Computed minimum direct gap and lattice parameter a of crystals of space group I4/mcm that contain tellurium

We run PBEsol calculations in the unnamed code on 9 crystals of space group I4/mcm that contain tellurium and collect their minimum direct gap and lattice parameter a in the table below.

| crystal | minimum direct gap (eV) | a (Å) |
|---|---|---|
| RbLuTe2 | 1.64 | 8.7920 |
| KLuTe2 | 1.51 | 8.5296 |
| RbInTe2 | 1.31 | 8.7639 |
| KInTe2 | 1.14 | 8.5541 |
| ScTlTe2 | 0.94 | 8.3361 |
| LuTlTe2 | 0.91 | 8.2792 |
| NaInTe2 | 0.71 | 8.2186 |
| YTlTe2 | 0.50 | 8.1560 |
| InTlTe2 | 0.39 | 8.4043 |

If we compare any two crystals, the one with the larger minimum direct gap most often has the larger lattice parameter a as well. One exception shows up with LuTlTe2 and InTlTe2: LuTlTe2 has the larger minimum direct gap (0.91 eV against 0.39 eV), and still its lattice parameter a is smaller, 8.2792 Å against 8.4043 Å. We get a mean lattice parameter a of 8.2939 Å for the 4 crystals that contain thallium and 8.5716 Å for all the others.